In the table that follows, 7 films with (100) faces are listed together with their electron affinity, maximum atomic spin moment, ionisation energy and surface energy. These values were not measured but calculated, with PBEsol in VASP 6.6.1.

```
crystal        crystal structure    film  electron affinity (eV)  max. spin moment of an atom (μB)  ionisation energy (eV)  surface energy (J/m²)
CeFeSi(100)               P4/nmm   4.0 Å                   3.104                               0.0                   3.270                  1.485
BaY2NiO5(100)               Immm   3.7 Å                   2.603                               1.4                   3.579                  1.054
NbVO4(100)                  Imm2   3.9 Å                   3.995                               1.5                   4.012                  0.465
LiMnPO4(100)                 I-4   4.8 Å                   2.399                               4.4                   4.584                  0.413
TaCrO4(100)               Pmn2_1   6.1 Å                   4.819                               2.8                   5.202                  1.194
TiCrO4(100)               Pmn2_1   8.7 Å                   5.340                               2.4                   5.372                  1.131
CaMnO3(100)                 Pnma  10.6 Å                   5.127                               2.7                   5.476                  1.128
```

The maximum atomic spin moment ranged from 0.0 μB for CeFeSi(100) to 4.4 μB for LiMnPO4(100). The ionisation energy and the maximum atomic spin moment went largely together: a higher ionisation energy usually came with a larger maximum atomic spin moment. One exception was TiCrO4(100): its ionisation energy was higher than that of LiMnPO4(100) (5.372 eV against 4.584 eV), yet its maximum atomic spin moment, 2.4 μB, was smaller than the 4.4 μB of LiMnPO4(100).